### Values of mean nearest-neighbour distance, work function and density of states near the Fermi level in sheets that contain niobium

The mean nearest-neighbour distance, work function and density of states near the Fermi level in this table rest on calculations with WC in SIESTA and cover 6 sheets that contain niobium.

| crystal | mean nearest-neighbour distance (Å) | work function (eV) | DOS within 0.2 eV of the Fermi level (states/eV per atom) |
|---|---|---|---|
| HfNbSe4 | 2.626 | 5.1 | 0.438 |
| NbWMoS6 | 2.417 | 5.9 | 0.361 |
| ZrNbWS6 | 2.459 | 6.0 | 0.468 |
| NbWS4 | 2.424 | 6.0 | 0.457 |
| NbMoS4 | 2.425 | 6.1 | 0.499 |
| NbSnS4 | 2.506 | 6.2 | 0.552 |

As a rule, the work function is larger where the density of states near the Fermi level is higher, with some exceptions. One exception involves HfNbSe4 and NbWMoS6. The density of states near the Fermi level of HfNbSe4 (0.438 states/eV per atom) exceeds that of NbWMoS6 (0.361 states/eV per atom), while its work function (5.1 eV) is smaller than that of NbWMoS6 (5.9 eV).